Minimum direct gap and mean nearest-neighbour distance in a set of films with (010) faces

The following table covers 9 films with (010) faces. Their minimum direct gap and mean nearest-neighbour distance are not measured values but results of PBEsol calculations that I carried out with VASP 6.6.1.

```
crystal         crystal structure    film  minimum direct gap (eV)  mean nearest-neighbour distance (Å)
Li2TiO3(010)                 C2/c   8.6 Å                     2.16                                1.896
CuAgS(010)                   Cmcm  10.1 Å                     0.83                                2.256
MgZnCd2S4(010)                 Cm   4.0 Å                     2.78                                2.331
AlIn2P3(010)                   Cc  10.5 Å                     1.48                                2.406
GaIn2P3(010)                 Imm2  18.2 Å                     1.02                                2.423
AlInAsP(010)                   Pm  10.2 Å                     1.20                                2.432
ZrS2(010)                  P2_1/c  12.7 Å                     1.00                                2.469
AlGaInAs3(010)               Imm2   6.2 Å                     0.76                                2.494
Ga3Sb2As(010)                Imm2  12.7 Å                     0.41                                2.516
```

- The mean nearest-neighbour distance is largest for Ga3Sb2As(010) and smallest for Li2TiO3(010), with values of 2.516 Å and 1.896 Å.
- Where one crystal has a larger minimum direct gap than another, its mean nearest-neighbour distance is in most cases smaller.
- AlInAsP(010) does not fit this tendency: its minimum direct gap is larger than that of CuAgS(010) (1.20 eV against 0.83 eV), yet its mean nearest-neighbour distance is larger (2.432 Å against 2.256 Å).